Calculated values of density of states near the Fermi level, density, formation energy and mean nearest-neighbour distance for 10 crystals that contain platinum are given below. All runs used HSE06 in the unnamed code.

```
crystal	DOS within 0.2 eV of the Fermi level (states/eV per atom)	density (g/cm³)	formation energy (eV/atom)	mean nearest-neighbour distance (Å)
TiAlPt2 (P4/mmm)	0.349	13.187	-1.102	2.667
PtIrSi2 (Pmc2_1)	0.105	12.725	-0.901	2.394
AgPt (WC type)	0.309	15.630	-0.072	2.773
PtRu3 (Cu3Au type)	0.741	15.161	0.076	2.682
MgGa3Pt (I4mm)	0.254	7.971	-0.484	2.595
Fe2PtPb (F-43m)	0.345	13.207	0.025	2.758
Fe2PdPt5 (I4/mmm)	0.392	16.881	-0.455	2.744
Ta3Pt (Pm-3n)	0.914	17.815	-0.508	2.657
Pt5Mo (P-62m)	0.872	19.686	-0.195	2.749
LiPt8 (I4/mmm)	0.612	19.717	-0.230	2.686
```

The density ranged from 7.971 g/cm³ for MgGa3Pt up to 19.717 g/cm³ for LiPt8. The table showed a tendency for the density to be higher in crystals whose density of states near the Fermi level was higher. TiAlPt2 and AgPt were one exception. Although TiAlPt2 had the higher density of states near the Fermi level (0.349 states/eV per atom, against 0.309 states/eV per atom for AgPt), its density of 13.187 g/cm³ was lower than the 15.630 g/cm³ of AgPt.